Listed below are ionisation energy and electron affinity of 14 films with (010) faces. Every value was calculated with LDA using CP2K. The crystal structures were relaxed beforehand with another method, PBE.

```
crystal            crystal structure             film  ionisation energy (eV)  electron affinity (eV)
TiSiO4(010)                     Cmmm           12.7 Å                     8.1                   7.156
Al4GaAsP4(010)                    Cm            5.9 Å                     5.6                   5.251
Si2GeC(010)                       Cm            8.6 Å                     5.0                   4.891
AlGaIn3As3N2(010)                 Cm            5.8 Å                     5.1                   4.615
AlGa2P3(010)                    Imm2           11.7 Å                     5.6                   4.563
BiSb3Te4Se2(010)                  Cm            8.4 Å                     5.3                   4.377
AlGaInBSb4(010)                   Cm            4.3 Å                     5.2                   4.142
ZnCd3Se2S2(010)                   Cm            4.2 Å                     6.1                   3.999
MgZnO2(010)                       Cm            5.0 Å                     5.9                   3.972
GeSnN2(010)                     Ima2            7.8 Å                     5.1                   3.803
Sc2AlN3(010)                    Immm            8.9 Å                     4.2                   3.667
Sc3Al2N5(010)                   Immm            8.9 Å                     4.3                   3.656
SiGe(010)                         Cm  7.9 Å, H-capped                     4.4                   3.253
K2NaAlAs2(010)                  Ibam            7.6 Å                     2.2                   1.522
```

The ionisation energy is highest for TiSiO4(010) (8.1 eV) and lowest for K2NaAlAs2(010) (2.2 eV). On the whole, the crystals with a higher ionisation energy are also those with a larger electron affinity, with some exceptions. Against the trend, the electron affinity of MgZnO2(010) (3.972 eV) is smaller than that of Si2GeC(010) (4.891 eV), even though the ionisation energy of MgZnO2(010) is higher, 5.9 eV against 5.0 eV.